### Table of crystals that contain lithium with elastic constant C44, minimum direct gap, bulk modulus and Debye temperature

The elastic constant C44, minimum direct gap, bulk modulus and Debye temperature of 16 crystals that contain lithium are given below. Each value is a calculated result. The calculations used PBEsol in VASP.

| crystal | C44 (GPa) | minimum direct gap (eV) | bulk modulus (GPa) | elastic Debye temperature (K) |
|---|---|---|---|---|
| LiBF4 (P-43m) | 14 | 9.098 | 43.20 | 391.35 |
| LiLuO2 (I4_1/amd) | 72 | 3.929 | 109.55 | 422.65 |
| LiNbO3 (R3c) | 62 | 3.500 | 116.33 | 572.94 |
| Li2CdSiS4 (I-42m) | 21 | 2.836 | 45.78 | 309.63 |
| LiTaO3 (P4/mbm) | 71 | 2.666 | 159.62 | 576.81 |
| Li3N (P6_3/mmc) | 44 | 2.130 | 69.66 | 860.39 |
| Li2TaBiO6 (R3) | 95 | 1.790 | 118.52 | 488.15 |
| LiPbBO4 (I-4) | 40 | 1.712 | 77.09 | 350.89 |
| LiGaC (P6_3/mmc) | 30 | 1.707 | 79.26 | 493.30 |
| NaLi2As (Heusler) | 32 | 1.610 | 35.90 | 398.60 |
| Li4AsH (I4_1/a) | 20 | 1.347 | 29.02 | 320.14 |
| BaLi4N2 (I4_1/amd) | 10 | 1.050 | 52.38 | 356.34 |
| SrLiGaP2 (I-4m2) | 15 | 0.791 | 58.59 | 334.86 |
| LiCoSe2 (R-3m) | 23 | 0.569 | 63.29 | 316.81 |
| NaLiHgTe2 (P-4m2) | 11 | 0.326 | 29.98 | 156.72 |
| LiIn3As2Se2 (P-4m2) | 23 | 0.300 | 41.98 | 215.66 |

Crystals with a higher elastic constant C44 mostly have a higher bulk modulus as well. This is a tendency, not a strict rule. An exception: NaLi2As has an elastic constant C44 of 32 GPa, above the 15 GPa of SrLiGaP2. Its bulk modulus, 35.90 GPa, is lower than the 58.59 GPa of SrLiGaP2. Of all crystals here, LiTaO3 has the highest bulk modulus. Its value is 159.62 GPa. The lowest bulk modulus is that of Li4AsH, at 29.02 GPa. The 5 crystals that contain oxygen have a mean bulk modulus of 116.22 GPa. The remaining crystals average 49.91 GPa.